### Calculated change in volume per atom, distance to the site's neighbours and substitution energy for point defects in crystals that contain carbon

This data set contains 10 point defects in crystals that contain carbon. For each, UPET 0.3.1 with PET-OMat-S provides the calculated change in volume per atom, distance to the site's neighbours and substitution energy.

| crystal | crystal structure | defect | change in volume (%) | mean distance to neighbours (Å) | substitution energy (eV) |
|---|---|---|---|---|---|
| Ta2Nb4C3 | Cm | Hf-doped, cell of 27 atoms | 0.80 | 2.24 | 0.0 |
| ZrHfAl4C5 | R3m | Sn-doped, cell of 33 atoms | 2.01 | 2.16 | 2.1 |
| TiNbC2 | R-3m | P-doped, cell of 28 atoms | 3.38 | 2.39 | 1.1 |
| Si4Ge3C | P-43m | B-doped, cell of 32 atoms | -2.61 | 1.72 | 0.7 |
| Al4C3 | R-3m | In-doped, cell of 63 atoms | 1.13 | 2.08 | 2.2 |
| Si4GeSnC4 | P3m1 | P-doped, cell of 30 atoms | 4.25 | 2.26 | 0.8 |
| WSiC2 | P6_3mc | B-doped, cell of 32 atoms | 0.72 | 2.10 | 0.6 |
| Al2TeC | R3m | Cd-doped, cell of 64 atoms | 0.53 | 2.19 | 1.3 |
| GeCS4 | I-4 | Sb-doped, cell of 30 atoms | 2.31 | 2.50 | 1.2 |
| Zr2W2C3 | R3m | Fe-doped, cell of 28 atoms | -0.89 | 2.00 | 0.9 |

The table's highest substitution energy belongs to In-doped Al4C3 (2.2 eV), its lowest to Hf-doped Ta2Nb4C3 (0.0 eV). We see no clear link between the substitution energy and the change in volume per atom across this table. The 3 crystals that contain aluminium have a mean substitution energy of 1.9 eV. The others average 0.8 eV.